For 15 oxygen-doped crystals, the table gives the change in volume per atom, maximum gap near the Fermi level and distance to the site's neighbours, as calculated with r2SCAN+rVV10 in the unnamed plane-wave code.

```json
[
  {"crystal": "BP", "crystal structure": "R3m", "defect": "O-doped, cell of 50 atoms", "change in volume (%)": -2.769, "max. gap near the Fermi level (eV)": 0.65, "mean distance to neighbours (Å)": 1.56},
  {"crystal": "Sc3InN4", "crystal structure": "P4/mmm", "defect": "O-doped, cell of 32 atoms", "change in volume (%)": -0.224, "max. gap near the Fermi level (eV)": 0.72, "mean distance to neighbours (Å)": 2.31},
  {"crystal": "GeSe", "crystal structure": "Pnma", "defect": "O-doped, cell of 32 atoms", "change in volume (%)": -1.411, "max. gap near the Fermi level (eV)": 1.17, "mean distance to neighbours (Å)": 1.99},
  {"crystal": "Sc3Ga2InN6", "crystal structure": "Cm", "defect": "O-doped, cell of 24 atoms", "change in volume (%)": 0.028, "max. gap near the Fermi level (eV)": 1.79, "mean distance to neighbours (Å)": 2.27},
  {"crystal": "SiC", "crystal structure": "P3m1", "defect": "O-doped, cell of 70 atoms", "change in volume (%)": 0.151, "max. gap near the Fermi level (eV)": 1.74, "mean distance to neighbours (Å)": 2.05},
  {"crystal": "Sc2InN3", "crystal structure": "P-3m1", "defect": "O-doped, cell of 24 atoms", "change in volume (%)": -0.246, "max. gap near the Fermi level (eV)": 1.47, "mean distance to neighbours (Å)": 2.29},
  {"crystal": "Si5GeN8", "crystal structure": "Pm", "defect": "O-doped, cell of 42 atoms", "change in volume (%)": 0.691, "max. gap near the Fermi level (eV)": 4.10, "mean distance to neighbours (Å)": 1.81},
  {"crystal": "ScAlIn3N5", "crystal structure": "R3m", "defect": "O-doped, cell of 30 atoms", "change in volume (%)": 0.938, "max. gap near the Fermi level (eV)": 0.47, "mean distance to neighbours (Å)": 2.17},
  {"crystal": "Si3N4", "crystal structure": "P6_3/m", "defect": "O-doped, cell of 42 atoms", "change in volume (%)": 0.351, "max. gap near the Fermi level (eV)": 4.70, "mean distance to neighbours (Å)": 1.80},
  {"crystal": "WMo3S8", "crystal structure": "P-6m2", "defect": "O-doped, cell of 36 atoms", "change in volume (%)": -1.167, "max. gap near the Fermi level (eV)": 0.92, "mean distance to neighbours (Å)": 2.07},
  {"crystal": "CaF2", "crystal structure": "fluorite", "defect": "O-doped, cell of 48 atoms", "change in volume (%)": 0.307, "max. gap near the Fermi level (eV)": 6.28, "mean distance to neighbours (Å)": 2.37},
  {"crystal": "Sc2AlN3", "crystal structure": "P4/mmm", "defect": "O-doped, cell of 48 atoms", "change in volume (%)": -0.098, "max. gap near the Fermi level (eV)": 0.64, "mean distance to neighbours (Å)": 2.23},
  {"crystal": "BN", "crystal structure": "P-6m2", "defect": "O-doped, cell of 48 atoms", "change in volume (%)": -0.745, "max. gap near the Fermi level (eV)": 4.34, "mean distance to neighbours (Å)": 1.48},
  {"crystal": "CdSiN2", "crystal structure": "Pna2_1", "defect": "O-doped, cell of 32 atoms", "change in volume (%)": 0.993, "max. gap near the Fermi level (eV)": 1.65, "mean distance to neighbours (Å)": 1.74},
  {"crystal": "Mg3N2", "crystal structure": "P6_3/mmc", "defect": "O-doped, cell of 70 atoms", "change in volume (%)": 0.792, "max. gap near the Fermi level (eV)": 1.70, "mean distance to neighbours (Å)": 2.28}
]
```

In this table, change in volume per atom and distance to the site's neighbours show no clear relation. The 5 crystals that contain scandium have a mean distance to the site's neighbours of 2.25 Å, the others one of 1.92 Å.